## Crystals that contain titanium compared by densities of states near the Fermi level

For 15 crystals that contain titanium, the densities of states near the Fermi level listed here come from calculations with PW91, carried out in FLEUR. Before these calculations, the crystal structures had been relaxed with a different method, PBE. The mean atomic mass does not come from the calculations at all but simply from the composition in the formula.

| crystal | structure | DOS within 0.2 eV of the Fermi level (states/eV per atom) | mean atomic mass (u) |
|---|---|---|---|
| TiMoSe2 | P-3m1 | 0.783 | 75.4 |
| TiPtSi2 | Pmn2_1 | 0.439 | 74.8 |
| TiTaAl2 | P4/mmm | 0.645 | 70.7 |
| TiSe | NiAs type | 0.655 | 63.4 |
| Ti2Ga | P6_3/mmc | 1.230 | 55.2 |
| TiAl2Mo | P4/mmm | 0.768 | 49.4 |
| TiWO4 | Cmmm | 0.628 | 49.3 |
| LaTiO3 | cubic perovskite | 0.423 | 47.0 |
| ZrTiN2 | R-3m | 0.410 | 41.8 |
| Ti6Si2B | P-62m | 0.672 | 39.4 |
| TiSi | Cmmm | 0.595 | 38.0 |
| Ti2O | CdI2 type | 0.367 | 37.2 |
| ZrTi3N4 | Cmmm | 0.429 | 36.4 |
| TiN | rock salt | 0.426 | 30.9 |
| Ti4CN3 | Cmmm | 0.375 | 30.7 |

As a rule, crystals with a higher density of states near the Fermi level here also have a higher mean atomic mass, though the pattern is not without exceptions. The trend does not always hold. Ti6Si2B has a higher density of states near the Fermi level than TiPtSi2 (0.672 states/eV per atom against 0.439 states/eV per atom), yet its mean atomic mass is lower: 39.4 u compared with 74.8 u.